# Calculated effective electron mass and band gap of crystals that contain strontium

The table lists the effective electron mass and band gap of 8 crystals that contain strontium, as calculated with r2SCAN in GPAW 26.7.0. The mean atomic mass listed in the table is obtained from the formula alone.

| crystal | structure | mean atomic mass (u) | electron mass (mₑ) | band gap (eV) |
|---|---|---|---|---|
| Ba2SrSi6N2O12 | P3 | 32.6 | 0.511 | 5.295 |
| Sr2ZrHfO6 | P2_1/c | 54.1 | 0.689 | 4.433 |
| Sr3ZrTi2O9 | Cmmm | 39.6 | 0.680 | 2.591 |
| SrTiO3 | cubic perovskite | 36.7 | 0.608 | 2.276 |
| SrGa2Se4 | Cccm | 77.6 | 0.370 | 2.251 |
| Sr2NiMoO6 | I4/m | 42.6 | 1.245 | 1.605 |
| SrBiO3 | P2_1/c | 68.9 | 0.367 | 0.711 |
| SrMgTe2 | P4/mmm | 91.8 | 0.220 | 0.555 |

The largest band gap in the table is found for Ba2SrSi6N2O12 (5.295 eV), the smallest for SrMgTe2 (0.555 eV). In most cases, the band gap is smaller where the mean atomic mass is higher. One departure is seen for Sr2ZrHfO6, whose mean atomic mass of 54.1 u is higher than the 36.7 u of SrTiO3, while its band gap of 4.433 eV is larger than the 2.276 eV of SrTiO3.